The density of states near the Fermi level and net spin moment per atom of crystals that contain cobalt

For 9 crystals that contain cobalt, we collect here the density of states near the Fermi level and net spin moment per atom as calculated with WC using FLEUR. The structures used here come from a prior relaxation with PBEsol. Note on the columns: the mean atomic mass is derived from the formula, not from the calculations.

```
crystal	structure	mean atomic mass (u)	DOS within 0.2 eV of the Fermi level (states/eV per atom)	net moment per atom (μB)
CoPt	CsCl type	127	1.694	1.12
Co2AuSn	P4/mmm	108	0.760	0.30
CoNi2Pd3	Amm2	83	1.456	0.73
NbCo3Cu3Os	P-4m2	81	1.112	0.36
Mn3Co3Sn2	P-4m2	72	1.132	1.49
Co5Cu3	R-3m	61	1.080	0.99
Co3Cu	P4/mmm	60	1.091	1.17
Co2B	I4/mcm	43	1.051	0.60
CoNiB	Fmmm	43	0.872	0.00
```

Looking down the table, the crystals with a higher density of states near the Fermi level mostly show a larger net spin moment per atom as well. Not every crystal follows this pattern. Compare CoNi2Pd3 and Co3Cu, whose density of states near the Fermi level values are 1.456 states/eV per atom and 1.091 states/eV per atom, respectively. Although the density of states near the Fermi level of CoNi2Pd3 is higher, its net spin moment per atom (0.73 μB) is smaller than that of Co3Cu (1.17 μB). Among these crystals, Mn3Co3Sn2 has the largest net spin moment per atom at 1.49 μB, while CoNiB has the smallest at 0.00 μB.